**Computed minimum optical phonon frequency, mean nearest-neighbour distance and maximum zone-centre phonon frequency without LO shift of crystals that contain zirconium**

The table lists the minimum optical phonon frequency, mean nearest-neighbour distance and maximum zone-centre phonon frequency without LO shift of 7 crystals that contain zirconium, calculated with PET-OMat-S in UPET 0.3.1.

```
crystal	structure	min. optical phonon at Γ (cm⁻¹)	mean nearest-neighbour distance (Å)	max. phonon at Γ, no LO shift (cm⁻¹)
ZrNb3N4	Pmm2	166	2.230	637
ZrHfGe2O8	P422	130	1.874	762
ZrPbTe3	P6_3/mmc	-82	3.074	226
Zr3Hf2C5	R-3m	95	2.338	664
ZrCdBi2	R-3m	12	3.247	169
ZrNb4CrN6	P3m1	73	2.177	560
ZrCoSi2	P4/mmm	-70	2.715	373
```

The maximum zone-centre phonon frequency without LO shift mostly increases along with the minimum optical phonon frequency, with some exceptions. One exception is ZrNb3N4 compared with ZrHfGe2O8. Its minimum optical phonon frequency of 166 cm⁻¹ exceeds the 130 cm⁻¹ of ZrHfGe2O8, while its maximum zone-centre phonon frequency without LO shift of 637 cm⁻¹ is lower than the 762 cm⁻¹ of ZrHfGe2O8. At 166 cm⁻¹, the minimum optical phonon frequency of ZrNb3N4 is the highest in the set. The minimum optical phonon frequency of ZrPbTe3, -82 cm⁻¹, is the lowest. Negative phonon frequencies in the table correspond to imaginary modes. They mark the structure as unstable in the form considered here.